We calculated the electron affinity, mean nearest-neighbour distance, ionisation energy and band gap of 7 films with (100) faces with PBEsol, using the unnamed plane-wave code. The results are listed below.

| crystal | crystal structure | film | electron affinity (eV) | mean nearest-neighbour distance (Å) | ionisation energy (eV) | band gap (eV) |
|---|---|---|---|---|---|---|
| GaCuO2(100) | Pna2_1 | 8.0 Å | 4.853 | 1.848 | 5.247 | 0.394 |
| BaCu2PbO3(100) | – | 13 Å, Pb at the surface | 3.529 | 1.964 | 4.434 | 0.904 |
| HfO2(100) | – | 7 Å, O at the surface | 2.122 | 2.005 | 5.799 | 3.677 |
| Cu2SiS3(100) | Cmc2_1 | 5.4 Å | 3.833 | 2.154 | 5.156 | 1.323 |
| MgZn4S5(100) | Imm2 | 7.6 Å | 3.513 | 2.280 | 6.143 | 2.630 |
| CuBiS2(100) | Pnma | 12.3 Å | 4.203 | 2.360 | 4.545 | 0.342 |
| Zn2CdTe3(100) | I-4m2 | 8.8 Å | 3.562 | 2.624 | 5.181 | 1.619 |

- The ionisation energy ranges from 4.434 eV for BaCu2PbO3(100) to 6.143 eV for MgZn4S5(100).
- The band gap and the ionisation energy tend to rise together: a larger band gap usually comes with a higher ionisation energy.
- Cu2SiS3(100) and GaCuO2(100) go against this tendency. Cu2SiS3(100) has the larger band gap (1.323 eV against 0.394 eV), yet its ionisation energy is lower: 5.156 eV against 5.247 eV.
- The 4 crystals that contain copper have a mean ionisation energy of 4.845 eV, the others a mean of 5.708 eV.